Table of work function and density of states near the Fermi level for films with (010) faces

For 7 films with (010) faces I have put together the work function and density of states near the Fermi level below. None of these numbers are measured. They come from r2SCAN+SOC calculations run in the unnamed plane-wave code. The crystal structures themselves had been relaxed beforehand with a different method, PBEsol.

\begin{tabular}{lrrrr}
\hline
crystal & crystal structure & film & work function (eV) & DOS within 0.2 eV of the Fermi level (states/eV per atom) \\
\hline
HfTi2NbN4(010) & C2/m & 7.6 Å & 3.137 & 0.5 \\
NiPtSi2(010) & Pmc2\_1 & 17.3 Å & 4.725 & 0.4 \\
ZrTiSi2(010) & Pmn2\_1 & 6.7 Å & 2.581 & 0.5 \\
VW2Si6(010) & C2/m & 6.7 Å & 4.271 & 0.8 \\
TiTaSi4(010) & Amm2 & 7.1 Å & 4.717 & 0.4 \\
LiAuAsCl(010) & Pmmn & 11.9 Å & 4.899 & 0.2 \\
PtIrSiGe(010) & Pmc2\_1 & 6.1 Å & 4.883 & 0.3 \\
\hline
\end{tabular}

The density of states near the Fermi level ranges from 0.2 states/eV per atom for LiAuAsCl(010) up to 0.8 states/eV per atom for VW2Si6(010). As a rough guide, the crystals whose density of states near the Fermi level is higher are mostly the ones whose work function is smaller. Compare VW2Si6(010) with ZrTiSi2(010): the density of states near the Fermi level is 0.8 states/eV per atom for VW2Si6(010) and 0.5 states/eV per atom for ZrTiSi2(010), so VW2Si6(010) has the higher density of states near the Fermi level. Even so, its work function of 4.271 eV is larger than the 2.581 eV of ZrTiSi2(010).